## Data for crystals that contain oxygen: calculated volumes per atom

This table collects calculated volumes per atom for 9 crystals that contain oxygen. The method throughout is SevenNet-l3i5, and the program is SevenNet. The mean atomic mass is not a result of the calculations. It follows directly from the chemical formula.

| crystal | volume per atom (Å³) | mean atomic mass (u) |
|---|---|---|
| Cs3Rb3Br2O2 (Fmmm) | 37.949 | 84.7 |
| Pb2OF2 (Cmmm) | 18.440 | 93.7 |
| CdSiO3 (Pmn2_1) | 16.688 | 37.7 |
| LaOF (R-3m) | 16.154 | 58.0 |
| Nb2O5 (P2/m) | 14.438 | 38.0 |
| BaTa2O6 (Pbam) | 14.332 | 66.1 |
| Ba2TiCrO6 (P4/mmm) | 13.058 | 47.1 |
| SiCO4 (I4_1md) | 9.768 | 17.3 |
| Al2SiO5 (P-1) | 9.476 | 20.3 |

As a rule, crystals with a higher mean atomic mass also have a larger volume per atom, though the tendency is not strict. Compare BaTa2O6 with CdSiO3: the mean atomic mass of BaTa2O6 is higher (66.1 u against 37.7 u), while its volume per atom is smaller (14.332 Å³ against 16.688 Å³). This runs against the tendency.